For 7 elemental crystals, we calculate the volume per atom, density, electron mean free path at 300 K and electron–phonon coupling constant with r2SCAN, running the calculations in the unnamed code, and collect the results in the table below.

\begin{tabular}{lrrrrr}
\hline
crystal & structure & volume per atom (Å³) & density (g/cm³) & electron mean free path at 300 K (nm) & electron–phonon coupling λ \\
\hline
Au & fcc & 17.5 & 18.7 & 31 & 0.207 \\
Al & fcc & 15.9 & 2.8 & 27 & 0.373 \\
Al & hcp & 16.0 & 2.8 & 21 & 0.437 \\
Ir & fcc & 14.2 & 22.5 & 9 & 0.429 \\
Rh & fcc & 13.7 & 12.5 & 8 & 0.410 \\
In & I4/mmm & 26.3 & 7.3 & 7 & 1.235 \\
Ir & hcp & 14.3 & 22.4 & 5 & 0.613 \\
\hline
\end{tabular}

The electron mean free path at 300 K ranges from 5 nm for Ir (hcp) up to 31 nm for Au. Where the electron mean free path at 300 K is longer, the electron–phonon coupling constant tends to be smaller. Compare Al (hcp) with Rh. The electron mean free path at 300 K is longer for Al (hcp), 21 nm against 8 nm, and still the electron–phonon coupling constant of Al (hcp) is larger: 0.437 against 0.410.